Density of states near the Fermi level and work function of films with (100) faces

This table holds calculated density of states near the Fermi level and work function for 11 films with (100) faces. The method is r2SCAN, and the program is VASP. Structure relaxation was done separately, with PBE.

| crystal | crystal structure | film | DOS within 0.2 eV of the Fermi level (states/eV per atom) | work function (eV) |
|---|---|---|---|---|
| HfW(100) | Cmmm | 8.3 Å | 1.12 | 3.63 |
| TiSiGe(100) | Fdd2 | 6.2 Å | 0.67 | 4.06 |
| ScNi2Si2(100) | I4/mmm | 5.7 Å | 0.67 | 4.46 |
| GaIn2Te3(100) | Immm | 6.5 Å | 0.50 | 4.71 |
| Ta3B2(100) | P4/mbm | 9.3 Å | 0.48 | 4.17 |
| SnBi(100) | I-4m2 | 18.6 Å | 0.47 | 4.03 |
| TaNbN2(100) | Imm2 | 7.4 Å | 0.45 | 4.37 |
| ZrTa5C6(100) | C2/m | 14.4 Å | 0.35 | 4.05 |
| Cu2Sb(100) | P4/nmm | 10.1 Å | 0.29 | 4.64 |
| Zr4TiC5(100) | C2/m | 19.0 Å | 0.27 | 3.44 |
| CoNi2Si6(100) | I4/mmm | 7.6 Å | 0.26 | 5.00 |

The work function ranges from 3.44 eV for Zr4TiC5(100) up to 5.00 eV for CoNi2Si6(100). In this table the density of states near the Fermi level and the work function show no clear relation.